## The basal-plane product of resistivity and mean free path and Drude plasma energy of crystals of space group P4/nmm

The basal-plane product of resistivity and mean free path and Drude plasma energy of 9 crystals of space group P4/nmm were calculated with PBEsol by means of the unnamed code. The values are reported in the table below.

| crystal | basal-plane product of resistivity and mean free path (×10⁻¹⁶ Ω m²) | Drude plasma energy (eV) |
|---|---|---|
| PtRh | 3.9 | 7.567 |
| TaV | 4.3 | 7.307 |
| CaGaO | 10.7 | 5.984 |
| TiNbCu | 6.4 | 5.146 |
| ZrRuN | 7.3 | 4.619 |
| TaMoN | 9.1 | 4.229 |
| TaVGe | 13.0 | 3.988 |
| TiVGe | 11.7 | 3.790 |
| LaRuSi | 17.1 | 3.582 |

The highest Drude plasma energy in the table is found for PtRh (7.567 eV), and the lowest Drude plasma energy for LaRuSi (3.582 eV). In general, a higher Drude plasma energy is accompanied by a smaller basal-plane product of resistivity and mean free path, although the relation is not strict. The tendency does not hold for CaGaO and ZrRuN. Here CaGaO has the higher Drude plasma energy (5.984 eV, against 4.619 eV for ZrRuN), but its basal-plane product of resistivity and mean free path, 10.7 ×10⁻¹⁶ Ω m², is larger than the 7.3 ×10⁻¹⁶ Ω m² found for ZrRuN.